Here we look at 9 crystals of the Cu3Au type. For each one the table gives minimum optical phonon frequency, elastic constant C12 and Debye temperature, calculated with WC using SIESTA 5.4.2.

```
crystal  min. optical phonon at Γ (cm⁻¹)  C12 (GPa)  elastic Debye temperature (K)
Ni3Pd                              199.7     191.40                          451.5
CuAu3                               95.3     173.95                          219.7
AgAu3                              108.8     167.30                          201.0
ZnAg3                              115.1     108.02                          249.9
VZn3                               181.4     107.20                          451.4
TiZn3                              176.6     105.69                          385.7
Ag3Sn                               96.2      90.57                          209.0
Li3Cu                              190.1      26.75                          317.5
BaIn3                               30.3      22.16                          187.7
```

For the minimum optical phonon frequency, the two ends of the range are Ni3Pd and BaIn3. Ni3Pd sits at the top with 199.7 cm⁻¹, and BaIn3 sits at the bottom with 30.3 cm⁻¹. For most crystals here, the Debye temperature and the minimum optical phonon frequency change in the same direction. A higher Debye temperature usually comes with a higher minimum optical phonon frequency. The tendency does not hold everywhere. Take CuAu3 and AgAu3. The Debye temperature of CuAu3 is 219.7 K and that of AgAu3 is 201.0 K, so CuAu3 has the higher Debye temperature. Even so, the minimum optical phonon frequency of CuAu3 is lower than that of AgAu3, 95.3 cm⁻¹ compared with 108.8 cm⁻¹.